**Volume per atom, density, elastic constant C11 and shear modulus of crystals of four elements**

The table below gives volume per atom, density, elastic constant C11 and shear modulus for 16 crystals of four elements, all calculated with PET-OMat-S using UPET.

| crystal | volume per atom (Å³) | density (g/cm³) | C11 (GPa) | shear modulus (GPa) |
|---|---|---|---|---|
| FeNiPtMo (P4mm) | 13.5 | 12.5 | 401 | 100.4 |
| CuAgIrRu (P4mm) | 14.6 | 13.2 | 337 | 84.0 |
| Y3Sc2Al2N7 (R3m) | 12.0 | 5.0 | 323 | 101.3 |
| FeNi3PtIr3 (P-4m2) | 13.0 | 16.1 | 309 | 110.0 |
| Hf2MnZnO6 (R3) | 12.2 | 7.8 | 273 | 44.2 |
| Li2IrMoO6 (R-3) | 10.3 | 6.4 | 266 | 90.0 |
| Ta2VMoSi8 (P4/mmm) | 14.0 | 7.3 | 263 | 126.6 |
| LaTi2PbO6 (R32) | 12.5 | 7.1 | 249 | 31.1 |
| Sr2MnBiO6 (Fm-3m) | 13.8 | 6.4 | 224 | 60.6 |
| Ba2MnMoO6 (Fm-3m) | 14.2 | 6.1 | 178 | 60.3 |
| Nd2GaAu2Bi (P-6m2) | 25.1 | 10.6 | 136 | 31.6 |
| Al3CuAs2Te2 (P-4m2) | 25.7 | 4.4 | 105 | 30.8 |
| InCuAgPd (P3m1) | 17.3 | 9.4 | 102 | 23.9 |
| Ge2SnPb2C (I-4m2) | 27.3 | 7.0 | 81 | 23.4 |
| SrMgTeSe (R3m) | 28.9 | 4.6 | 65 | 20.2 |
| Ag6MoSiO8 (R3) | 15.9 | 5.9 | 55 | 11.5 |

On the whole, elastic constant C11 rises with shear modulus in this table, with some exceptions. One case against the trend: for Ta2VMoSi8 the shear modulus is 126.6 GPa and the elastic constant C11 is 263 GPa, for CuAgIrRu the shear modulus is 84.0 GPa and the elastic constant C11 is 337 GPa. The higher shear modulus here comes with the lower elastic constant C11.